Calculated values of gap between filled and empty levels, maximum shift of a host atom and outward shift of the neighbours are given below for 13 point defects in crystals that contain oxygen. All calculations were performed with PBEsol in VASP.

| crystal | crystal structure | defect | gap between filled and empty levels (eV) | max. shift of a host atom (Å) | mean outward shift of neighbours (Å) |
|---|---|---|---|---|---|
| MgZn2O3 | P31m | O vacancy (next to 4 Zn), cell of 35 atoms | 2.08 | 0.25 | -0.207 |
| Mg3ZnO4 | R-3m | O vacancy (next to 3 Mg and 3 Zn), cell of 31 atoms | 2.05 | 0.13 | -0.040 |
| SnSiO4 | Cmmm | Si-on-Sn antisite, +1.5% biaxial strain in the (001) plane, cell of 24 atoms | 1.84 | 0.24 | -0.164 |
| LaNbO4 | I4_1/a | O vacancy, cell of 23 atoms | 1.09 | 0.18 | -0.066 |
| MoPbO4 | I4_1/a | Mo vacancy, cell of 23 atoms | 0.45 | 1.01 | 0.866 |
| Ta3NbO10 | Pm | O vacancy (site 8 of 10), cell of 27 atoms | 0.22 | 0.16 | -0.017 |
| Hf3TiO8 | P-43m | O vacancy (3-fold site), cell of 23 atoms | 0.22 | 0.12 | -0.008 |
| ScGa2InO6 | R3 | Ga vacancy (site 2 of 2), cell of 39 atoms | 0.07 | 0.27 | 0.199 |
| BSbO4 | I-4 | B vacancy, cell of 23 atoms | 0.00 | 0.71 | 0.282 |
| W3MoO12 | P4 | O vacancy (site 4 of 6), cell of 31 atoms | 0.00 | 0.51 | 0.510 |
| KLaO2 | R-3m | La vacancy, cell of 27 atoms | 0.00 | 0.42 | 0.416 |
| MgGa2O4 | spinel | Mg-on-Ga antisite, cell of 28 atoms | 0.00 | 0.08 | 0.064 |
| CoCO3 | R-3c | C vacancy, cell of 29 atoms | 0.00 | 0.41 | 0.397 |

Where the outward shift of the neighbours is larger, the gap between filled and empty levels is usually smaller. Not all crystals follow this pattern. For the Mo vacancy in MoPbO4, the outward shift of the neighbours is 0.866 Å and thus larger than the 0.064 Å of the Mg-on-Ga antisite in MgGa2O4, while the gap between filled and empty levels of the Mo vacancy in MoPbO4 (0.45 eV) is larger than that of the Mg-on-Ga antisite in MgGa2O4 (0.00 eV). A mean gap between filled and empty levels of 1.38 eV is found for the 3 crystals that contain magnesium. For the others, the mean is 0.39 eV.